The minimum direct gap, ionisation energy and electron affinity shown here for 13 films that contain cadmium were obtained by calculation, with LDA as the method and SIESTA 5.4.2 as the program. The geometry of each crystal comes from an earlier relaxation with PBEsol.

| crystal | crystal structure | film | minimum direct gap (eV) | ionisation energy (eV) | electron affinity (eV) |
|---|---|---|---|---|---|
| Cd2SnO4(010) | Pbam | 10.0 Å | 0.7 | 6.2 | 5.6 |
| MgCdSe2(11-20) | P3m1 | 6.4 Å | 2.3 | 6.2 | 3.9 |
| ZnCdSeS(11-20) | P3m1 | 6.0 Å | 2.2 | 6.0 | 3.8 |
| ZnCdSe2(010) | Cm | 8.3 Å | 1.9 | 6.0 | 4.1 |
| ZnCdO2(11-20) | P3m1 | 8.4 Å | 0.9 | 5.9 | 5.1 |
| MgZn2CdO4(11-20) | P3m1 | 6.6 Å | 1.4 | 5.8 | 4.4 |
| MgZnCd2O4(11-20) | P3m1 | 8.5 Å | 0.9 | 5.7 | 4.8 |
| Na2CdSnTe4(100) | I-42m | 8.2 Å | 1.0 | 5.6 | 4.6 |
| CdHgTeS(11-20) | R3m | 8.7 Å | 1.1 | 5.6 | 4.5 |
| Cd3HgTe4(010) | Cm | 4.6 Å | 2.3 | 5.6 | 3.3 |
| Zn4CdTe5(11-20) | R3m | 6.5 Å | 1.9 | 5.4 | 3.6 |
| CdCu2SiTe4(100) | I-42m | 12.2 Å | 0.7 | 5.3 | 4.8 |
| BaCd2Sb2(10-11) | P-3m1 | 7.3 Å | 0.9 | 3.8 | 3.1 |

Grouping by whether they contain selenium, we find a mean minimum direct gap of 2.1 eV for the 3 that do and 1.2 eV for those that do not. If we compare the electron affinity with the minimum direct gap, the one generally rises as the other falls, though not in every case. The tendency does not always hold. For ZnCdSe2(010) the electron affinity is 4.1 eV, for BaCd2Sb2(10-11) it is 3.1 eV. The minimum direct gap of ZnCdSe2(010) is 1.9 eV, which is larger than the 0.9 eV of BaCd2Sb2(10-11).